None of the numbers in this table were measured. They are the density and volume per atom of 19 crystals of space group I-4m2, computed with PET-MAD-S 1.6 in UPET 0.3.1. The mean atomic mass in the table is not a result of the calculations. It follows directly from the chemical formula.

```
crystal     mean atomic mass (u)  density (g/cm³)  volume per atom (Å³)
Cd5SeS4                       77            4.910                  26.0
Ga5Sb2As3                     82            5.390                  25.2
Al2Ga3As5                     64            4.632                  22.9
ZrHfNb2N4                     64            9.348                  11.4
VMoC                          53            7.411                  11.9
Al2GaSb2P                     66            4.234                  26.0
SnBi2Te4                     150            7.028                  35.3
In5SbAs2P2                    91            5.287                  28.5
AlCuPt2                      120           14.164                  14.1
GaSb2As2P                     82            4.854                  28.2
GaIn2As2N                     77            5.886                  21.8
HfTiSiGeO8                    38            5.813                  10.8
MgGaCd                        69            4.920                  23.2
GeBiSbTe4                    131            6.586                  32.9
Zr2HfTiN4                     58            8.422                  11.5
Ga3SbP2                       65            4.755                  22.9
GaGeBiS4                      69            5.205                  21.9
Al2BP3                        26            2.504                  17.4
K5BaSrSb3                     79            3.019                  43.2
```

The largest volume per atom belongs to K5BaSrSb3 (43.2 Å³), while HfTiSiGeO8 has the smallest (10.8 Å³). As a rule of thumb, the volume per atom follows the mean atomic mass here. A crystal whose mean atomic mass is higher mostly has a volume per atom that is larger. Compare AlCuPt2 and Al2GaSb2P: the mean atomic mass is higher for AlCuPt2 (120 u, against 66 u), while the volume per atom is smaller (14.1 Å³, against 26.0 Å³). The 3 crystals that contain hafnium have a mean volume per atom of 11.2 Å³, while the rest average 25.1 Å³.

It is worth keeping in mind that such calculations cannot tell whether every one of these crystals can be produced. Some of them are known only from theory.